Crystals that contain arsenic, calculated band gap and density

The table below lists the band gap and density of 7 crystals that contain arsenic, calculated with PBEsol+D3 in SIESTA 5.4.2.

| crystal | structure | band gap (eV) | density (g/cm³) |
|---|---|---|---|
| In4SbAsP2 | R3m | 0.0 | 5.3 |
| AlIn3As4 | P-43m | 0.3 | 5.2 |
| In3AsP2 | I-4m2 | 0.4 | 5.1 |
| Al3As2P | I-4m2 | 1.4 | 3.3 |
| Ga3AsP2 | Imm2 | 1.4 | 4.6 |
| AlAs | zinc blende | 1.4 | 3.7 |
| BaLi2MgAsPO8 | P3 | 4.2 | 4.3 |

- As a rule, the density tends to be lower where the band gap is larger.
- Compare BaLi2MgAsPO8 and Al3As2P: BaLi2MgAsPO8 has a larger band gap, 4.2 eV against 1.4 eV, and still its density of 4.3 g/cm³ is higher than the 3.3 g/cm³ of Al3As2P.
- The mean density is 5.2 g/cm³ among the 3 crystals that contain indium and 4.0 g/cm³ among all others.
- The highest density belongs to In4SbAsP2, at 5.3 g/cm³. The lowest belongs to Al3As2P, at 3.3 g/cm³.